The table lists the mean nearest-neighbour distance, effective hole mass and density of 12 crystals of three elements. All values were calculated with r2SCAN in VASP 6.6.1.

```json
[
  {"crystal": "Al4Sb3As", "structure": "Amm2", "mean nearest-neighbour distance (Å)": 2.58, "hole mass (mₑ)": 0.22, "density (g/cm³)": 4.091},
  {"crystal": "AlIn3P4", "structure": "Cm", "mean nearest-neighbour distance (Å)": 2.46, "hole mass (mₑ)": 0.25, "density (g/cm³)": 4.234},
  {"crystal": "ZnCdTe2", "structure": "P3m1", "mean nearest-neighbour distance (Å)": 2.70, "hole mass (mₑ)": 0.26, "density (g/cm³)": 5.634},
  {"crystal": "TlPbBr3", "structure": "R-3c", "mean nearest-neighbour distance (Å)": 3.06, "hole mass (mₑ)": 0.33, "density (g/cm³)": 5.698},
  {"crystal": "YGa2N3", "structure": "C2/c", "mean nearest-neighbour distance (Å)": 2.09, "hole mass (mₑ)": 0.48, "density (g/cm³)": 6.564},
  {"crystal": "FePI", "structure": "Pmn2_1", "mean nearest-neighbour distance (Å)": 2.38, "hole mass (mₑ)": 0.63, "density (g/cm³)": 6.491},
  {"crystal": "SnSiO4", "structure": "P2_1/c", "mean nearest-neighbour distance (Å)": 1.82, "hole mass (mₑ)": 1.44, "density (g/cm³)": 5.960},
  {"crystal": "HfGe3O8", "structure": "C2/m", "mean nearest-neighbour distance (Å)": 1.91, "hole mass (mₑ)": 1.52, "density (g/cm³)": 7.190},
  {"crystal": "WSnO4", "structure": "Pnna", "mean nearest-neighbour distance (Å)": 1.90, "hole mass (mₑ)": 1.85, "density (g/cm³)": 7.353},
  {"crystal": "TiSiO4", "structure": "Pmmm", "mean nearest-neighbour distance (Å)": 1.83, "hole mass (mₑ)": 1.97, "density (g/cm³)": 4.217},
  {"crystal": "Be3CdO4", "structure": "I-42m", "mean nearest-neighbour distance (Å)": 1.74, "hole mass (mₑ)": 2.27, "density (g/cm³)": 4.801},
  {"crystal": "YNbO4", "structure": "I-4m2", "mean nearest-neighbour distance (Å)": 2.01, "hole mass (mₑ)": 2.79, "density (g/cm³)": 4.621}
]
```

WSnO4 has the highest density in the table, at 7.353 g/cm³. Al4Sb3As has the lowest density, at 4.091 g/cm³. We see no clear link between the effective hole mass and the density here.